For 17 films that contain selenium, the surface energy, band gap and electron affinity were calculated with PBEsol in VASP 6.6.1, and the results are collected in the following table.

| crystal | crystal structure | film | surface energy (J/m²) | band gap (eV) | electron affinity (eV) |
|---|---|---|---|---|---|
| Mg3ZnSe4(11-20) | R-3m | 3.8 Å | 0.34 | 2.828 | 3.55 |
| ZnAlAsSe(11-20) | R3m | 4.0 Å | 0.51 | 2.410 | 3.35 |
| CaSe(001) | rock salt | 8.8 Å | 0.43 | 2.113 | 2.65 |
| ZnBeCdSe3(11-20) | P3m1 | 7.9 Å | 0.29 | 1.967 | 3.84 |
| Cd4HgSe4S(11-20) | R3m | 4.3 Å | 0.26 | 1.732 | 3.93 |
| ZnCd2SeS2(100) | I-4m2 | 8.1 Å | 0.39 | 1.520 | 4.20 |
| HgCdSe2(11-20) | P3m1 | 6.5 Å | 0.25 | 1.380 | 4.30 |
| Pb3TeSeS(100) | I4mm | 4.4 Å | 0.22 | 1.317 | 3.56 |
| Zn2CdSe3(10-10) | P6_3mc | 10.6 Å | 0.30 | 1.317 | 4.24 |
| GaCuSe2(110) | I-42d | 9.9 Å | 0.43 | 1.020 | 4.17 |
| AlInSe3(11-20) | R3c | 10.0 Å | 0.39 | 0.849 | 4.94 |
| Pb5Te3Se2(010) | C2/m | 9.5 Å | 0.28 | 0.741 | 3.79 |
| ZnCdHg4Se6(010) | Cm | 12.8 Å | 0.20 | 0.509 | 4.91 |
| RuSe2(001) | Pa-3 | 11.9 Å | 1.19 | 0.460 | 4.56 |
| TeSe5(100) | C2 | 21.0 Å | 0.36 | 0.453 | 5.03 |
| Pb2SeS(110) | P2/m | 3.7 Å | 0.52 | 0.439 | 3.77 |
| ZrHfSe4(100) | I-4m2 | 7.9 Å | 0.39 | 0.376 | 5.07 |

The surface energy ranges from 0.20 J/m² for ZnCdHg4Se6(010) to 1.19 J/m² for RuSe2(001). The values of the surface energy are scattered without apparent order when they are set against the band gap. For RuSe2(001) and TeSe5(100) the band gap is practically the same, 0.460 eV against 0.453 eV. The surface energy, however, is 1.19 J/m² in the one case and 0.36 J/m² in the other.